**Crystals that contain nickel compared by density of states near the Fermi level and Fermi velocity**

Using FLEUR MaX-R8.1 at the PBEsol level, we have calculated the density of states near the Fermi level and Fermi velocity of 11 crystals that contain nickel, and the table below sets them side by side.

| crystal | DOS within 0.2 eV of the Fermi level (states/eV per atom) | mean Fermi velocity (×10⁵ m/s) |
|---|---|---|
| CoNiPdPt (Pmmm) | 1.382 | 2.834 |
| NiW2 (I4/mmm) | 1.341 | 2.127 |
| Ni2PdSn (Heusler) | 0.593 | 5.641 |
| FeCo2Ni (P-6m2) | 1.153 | 2.528 |
| CdNiTe2 (R-3m) | 0.542 | 6.152 |
| FeNiTe2 (P-3m1) | 0.947 | 3.022 |
| NiGe (zinc blende) | 0.525 | 7.848 |
| Fe3Ni (P4/mmm) | 1.142 | 2.375 |
| Ni3Sn (Cu3Au type) | 0.691 | 1.481 |
| NiAs2 (fluorite) | 0.298 | 5.496 |
| MnNi2Sn (Heusler) | 0.659 | 4.408 |

The table suggests that the Fermi velocity generally runs against the density of states near the Fermi level: crystals whose density of states near the Fermi level is higher mostly have a Fermi velocity that is lower. CoNiPdPt is one case that doesn't fit. Its density of states near the Fermi level of 1.382 states/eV per atom is higher than the 0.691 states/eV per atom of Ni3Sn. Its Fermi velocity of 2.834 ×10⁵ m/s is higher than the 1.481 ×10⁵ m/s of Ni3Sn.